Values of maximum gap near the Fermi level and substitution energy for 17 point defects in crystals that contain oxygen are given below. They were computed with CP2K using PBE.

| crystal | crystal structure | defect | max. gap near the Fermi level (eV) | substitution energy (eV) |
|---|---|---|---|---|
| MgZn3CdO5 | R3m | Sn-doped, cell of 40 atoms | 0.229 | 0.032 |
| Mg2ZnCdO4 | P4/mmm | Na-doped, cell of 32 atoms | 0.430 | 2.329 |
| ScBiTeO2 | I4mm | Pb-doped, cell of 25 atoms | 0.572 | -0.186 |
| TiMn2SnO6 | R3 | In-doped, cell of 40 atoms | 0.717 | 4.746 |
| Cu3AgO2 | R-3m | Li-doped, cell of 24 atoms | 0.724 | -2.360 |
| ZrHfTi2O8 | Pmm2 | P-doped, cell of 24 atoms | 0.804 | 7.697 |
| HfSi2SnO8 | I-4m2 | V-doped, cell of 48 atoms | 1.042 | -1.852 |
| HfTiO4 | Cm | Pd-doped, cell of 48 atoms | 1.142 | 9.108 |
| Ba2HfTiO6 | P4/mmm | V-doped, cell of 40 atoms | 1.322 | 2.535 |
| VBi2AsO8 | I-4 | Pb-doped, cell of 24 atoms | 1.802 | 1.179 |
| ScInO3 | R32 | Hg-doped, cell of 40 atoms | 2.173 | 4.438 |
| Ba2SrTi3O9 | P4mm | Zr-doped, cell of 30 atoms | 2.400 | -0.876 |
| AlGaO3 | R3c | Cd-doped, cell of 40 atoms | 3.077 | 4.337 |
| SiO2 | R32 | Sb-doped, cell of 27 atoms | 3.280 | 6.539 |
| Si3GeO8 | P2/m | Al-doped, cell of 48 atoms | 3.280 | 0.371 |
| ZrHfO4 | P-4m2 | Si-doped, cell of 24 atoms | 3.806 | 3.079 |
| YTaO4 | P2/c | Lu-doped, cell of 24 atoms | 4.127 | 0.269 |

The largest value of maximum gap near the Fermi level belongs to Lu-doped YTaO4 (4.127 eV), the smallest to Sn-doped MgZn3CdO5 (0.229 eV). The values of substitution energy give no clear indication of maximum gap near the Fermi level here. Neutral defects only. Atoms added or removed are exchanged with the pure elements.